Screening of crystals that contain iron: maximum atomic spin moments

Listed below are the maximum atomic spin moments of 15 crystals that contain iron, as obtained from calculations at the BLYP level with SIESTA. Structural relaxation was carried out beforehand with a different method, PBEsol. The column for mean atomic mass is derived from the chemical formulae rather than from the calculations.

```
crystal                mean atomic mass (u)  max. spin moment of an atom (μB)
V2MnFe (P4/mmm)                          53                              0.78
TiFeSb (half-Heusler)                    75                              1.15
HfFe6Ge6 (P6/mmm)                        73                              1.65
AlFe2Co (P4/mmm)                         49                              1.98
FeCo2NiB2 (Cm)                           42                              2.01
FeNi (P4/mmm)                            57                              2.41
Fe2CoCu (Pmmm)                           59                              2.49
Fe2CoCu (Cmcm)                           59                              2.57
Ca2FeNiO6 (P4/mmm)                       29                              2.59
FeNi3 (Cu3Au type)                       58                              2.77
FeNiPd (Imm2)                            74                              2.91
FePt3 (Cu3Au type)                      160                              3.18
MnFeNi5Pt (P4/mmm)                       75                              3.19
TaFePb2O6 (P4/mmm)                       75                              3.30
LiFePO4 (Pnma)                           23                              3.61
```

With a maximum atomic spin moment of 3.61 μB, LiFePO4 stands at the top of the set. V2MnFe stands at the bottom, with 0.78 μB. Within this set, the maximum atomic spin moment offers no reliable guide to the mean atomic mass. Crystals that contain oxygen, 3 in number, show a mean maximum atomic spin moment of 3.17 μB, while the others show 2.26 μB. For FePt3 the maximum atomic spin moment is 3.18 μB, for MnFeNi5Pt it is 3.19 μB, practically the same. Their mean atomic mass, however, is 160 u and 75 u respectively. Whether all of these crystals can actually be made is not shown by calculations of this kind, and some of them exist only on paper.